Listed below are 18 crystals that contain ruthenium together with their elastic constant C11, c-axis product of resistivity and mean free path, Drude plasma energy and electron–phonon coupling constant. All values were obtained from PBEsol calculations performed in the unnamed code.

```
crystal,structure,C11 (GPa),c-axis product of resistivity and mean free path (×10⁻¹⁶ Ω m²),Drude plasma energy (eV),electron–phonon coupling λ
HfRu2Ge,P4/mmm,348.77,63.556,3.3,0.3
TiRuGe,P4/nmm,200.61,23.903,3.3,0.3
CuRu3,P-6m2,518.04,9.460,6.7,0.4
AlCuRu2,I-4m2,286.09,10.032,4.2,0.9
Ti3AlRu2,P4/mmm,317.65,18.982,2.8,0.5
NiCuRu,P3m1,418.27,9.271,6.1,0.4
Ti3Ru2Mo,P4/mmm,363.60,12.932,5.6,0.4
NiRu2,P-62m,504.78,5.362,4.7,0.5
Cu2RuMo,P4/mmm,330.60,27.232,6.0,0.6
Al2CuRu3,P-3m1,407.85,9.066,4.7,0.5
Al3NiRhRu,P4mm,326.79,25.608,4.4,0.2
NiCuRu2,P3m1,425.78,8.328,5.6,0.4
AlGaRu2,P4/mmm,337.93,6.004,7.3,0.4
RhRu2,CdI2 type,635.30,6.912,8.8,0.6
HfPtRuSi2,I-4m2,327.41,9.451,5.0,0.5
LaGaRu,P4/nmm,150.62,25.982,2.6,0.3
NiRu,P4/mmm,438.23,4.430,7.5,0.5
Ta2RuW,P4/mmm,432.85,16.586,4.3,0.2
```

The Drude plasma energy and the elastic constant C11 broadly increase together: where the Drude plasma energy is higher, the elastic constant C11 is usually higher. The tendency does not hold for AlGaRu2 and NiRu2. Although the Drude plasma energy of AlGaRu2 is higher (7.3 eV compared with 4.7 eV), its elastic constant C11, 337.93 GPa, is lower than that of NiRu2, 504.78 GPa. Another exception is found for Cu2RuMo and Ta2RuW. Of the two, Cu2RuMo has the higher Drude plasma energy, at 6.0 eV against 4.3 eV, while its elastic constant C11 (330.60 GPa) is lower than that of Ta2RuW (432.85 GPa). RhRu2 shows the highest elastic constant C11 in the set, 635.30 GPa, while LaGaRu shows the lowest, 150.62 GPa.